**Calculated effective electron mass, volume per atom and maximum zone-centre phonon frequency without LO shift for crystals of three elements**

The values in the following table are effective electron mass, volume per atom and maximum zone-centre phonon frequency without LO shift for 18 crystals of three elements, all computed with PBEsol in Quantum ESPRESSO.

| crystal | structure | electron mass (mₑ) | volume per atom (Å³) | max. phonon at Γ, no LO shift (cm⁻¹) |
|---|---|---|---|---|
| Cs2BrF | Heusler | 0.4 | 32.04 | 108 |
| Ba2SbCl | R-3m | 0.4 | 38.23 | 123 |
| CsKBr2 | P-3m1 | 0.4 | 40.25 | 124 |
| Mg3ZnSe4 | Cmmm | 0.2 | 19.74 | 318 |
| BaCaF4 | R-3m | 0.5 | 16.38 | 325 |
| NaLi2As | Heusler | 0.3 | 16.23 | 331 |
| KMgP | P4/nmm | 0.2 | 24.33 | 342 |
| CdGeP2 | I-42d | 0.1 | 22.14 | 378 |
| ZrHfS4 | P4/nbm | 0.5 | 19.93 | 384 |
| Cs2SnF6 | Fm-3m | 0.7 | 21.17 | 539 |
| Ga2BP3 | Imm2 | 0.3 | 16.85 | 697 |
| AlAuO2 | R-3m | 0.6 | 11.09 | 705 |
| InAlN2 | Pmc2_1 | 0.2 | 12.72 | 707 |
| SbAsO4 | I4_1/a | 0.6 | 12.06 | 754 |
| HfGeO4 | Pmmn | 0.3 | 10.45 | 766 |
| CsBrO3 | R3m | 0.9 | 19.66 | 778 |
| Al2CO | P-4m2 | 0.3 | 11.10 | 803 |
| Li2SiO3 | Cmc2_1 | 0.6 | 9.82 | 1017 |

Broadly, a higher maximum zone-centre phonon frequency without LO shift comes with a smaller volume per atom in this table, although the pattern is not strict. Cs2SnF6 and BaCaF4 go against this tendency. Cs2SnF6 has the higher maximum zone-centre phonon frequency without LO shift (539 cm⁻¹ against 325 cm⁻¹), yet its volume per atom is larger (21.17 Å³ against 16.38 Å³).